## Point defects in crystals that contain gallium: calculated change in volume per atom and distance to the site's neighbours

The table below collects the change in volume per atom and distance to the site's neighbours of 9 point defects in crystals that contain gallium, all of which were calculated at the PET-OMAD-S level with UPET 0.3.1.

| crystal | crystal structure | defect | change in volume (%) | mean distance to neighbours (Å) |
|---|---|---|---|---|
| GaInO3 | R32 | 12.5% Ge | -0.104 | 1.9510 |
| Al4GaCuO8 | F-43m | Mg-doped, cell of 28 atoms | 0.677 | 2.0414 |
| Al2GaInN4 | R3m | Sc-doped, cell of 32 atoms | -0.797 | 2.0424 |
| Al2GaN3 | Cm | Sc-doped, cell of 36 atoms | 1.736 | 2.0492 |
| AlGa2N3 | R3 | 16.7% S | 11.586 | 2.2710 |
| GaAs | zinc blende | 12.5% Ge | 0.763 | 2.4861 |
| AlGa2SbAs2 | Pmn2_1 | Sn-doped, cell of 24 atoms | 0.163 | 2.6068 |
| ZnGaInTe4 | I-4 | Ag-doped, cell of 35 atoms | 0.070 | 2.7563 |
| Ba7Ga4As9 | Pmmn | La-doped, cell of 40 atoms | -0.755 | 3.1982 |

The change in volume per atom spans the range from -0.797 % for Sc-doped Al2GaInN4 to 11.586 % for AlGa2N3 with 16.7% S. Within this table, the change in volume per atom and the distance to the site's neighbours show no clear relation to each other. A mean change in volume per atom of 4.175 % is found for the 3 crystals that contain nitrogen, whereas the others reach an average of 0.136 %.